Distance to the site's neighbours and change in volume per atom of point defects in crystals that contain silicon

For 13 point defects in crystals that contain silicon, the distance to the site's neighbours and change in volume per atom below were calculated with r2SCAN in the unnamed plane-wave code.

```json
[
  {"crystal": "TiWSi3C5", "crystal structure": "P3m1", "defect": "N-doped, cell of 40 atoms", "mean distance to neighbours (Å)": 1.936, "change in volume (%)": -0.631},
  {"crystal": "Si6GeC5", "crystal structure": "Pmm2", "defect": "Ga-doped, cell of 48 atoms", "mean distance to neighbours (Å)": 2.049, "change in volume (%)": 0.936},
  {"crystal": "SiGe2Sn", "crystal structure": "P-4m2", "defect": "25% B", "mean distance to neighbours (Å)": 2.188, "change in volume (%)": -4.814},
  {"crystal": "SiC", "crystal structure": "P6_3mc", "defect": "12.5% P", "mean distance to neighbours (Å)": 2.204, "change in volume (%)": 7.102},
  {"crystal": "NiSi2", "crystal structure": "fluorite", "defect": "Fe-doped, cell of 48 atoms", "mean distance to neighbours (Å)": 2.297, "change in volume (%)": -0.739},
  {"crystal": "Si6Ge3Sn", "crystal structure": "Imm2", "defect": "Ga-doped, cell of 30 atoms", "mean distance to neighbours (Å)": 2.416, "change in volume (%)": 0.478},
  {"crystal": "Si", "crystal structure": "diamond", "defect": "Al-doped, cell of 54 atoms", "mean distance to neighbours (Å)": 2.419, "change in volume (%)": 0.503},
  {"crystal": "NiSi", "crystal structure": "Pnma", "defect": "Ti-doped, cell of 32 atoms", "mean distance to neighbours (Å)": 2.575, "change in volume (%)": 2.530},
  {"crystal": "Ta2Si", "crystal structure": "I4/mcm", "defect": "Ni-doped, cell of 24 atoms", "mean distance to neighbours (Å)": 2.577, "change in volume (%)": -0.382},
  {"crystal": "Si9Sn5", "crystal structure": "R3m", "defect": "In-doped, cell of 42 atoms", "mean distance to neighbours (Å)": 2.612, "change in volume (%)": -0.127},
  {"crystal": "Si5Ge3Sn6", "crystal structure": "Cm", "defect": "Al-doped, cell of 28 atoms", "mean distance to neighbours (Å)": 2.626, "change in volume (%)": -1.482},
  {"crystal": "WSi2", "crystal structure": "P6_222", "defect": "5.56% S", "mean distance to neighbours (Å)": 2.645, "change in volume (%)": 0.855},
  {"crystal": "Ca5Si3", "crystal structure": "I4/mcm", "defect": "Al-doped, cell of 32 atoms", "mean distance to neighbours (Å)": 3.334, "change in volume (%)": 1.287}
]
```

The distance to the site's neighbours is largest for Al-doped Ca5Si3 (3.334 Å) and smallest for N-doped TiWSi3C5 (1.936 Å). Knowing the change in volume per atom of a crystal in this table says little about its distance to the site's neighbours. The 3 crystals that contain carbon have a mean distance to the site's neighbours of 2.063 Å, the others one of 2.569 Å.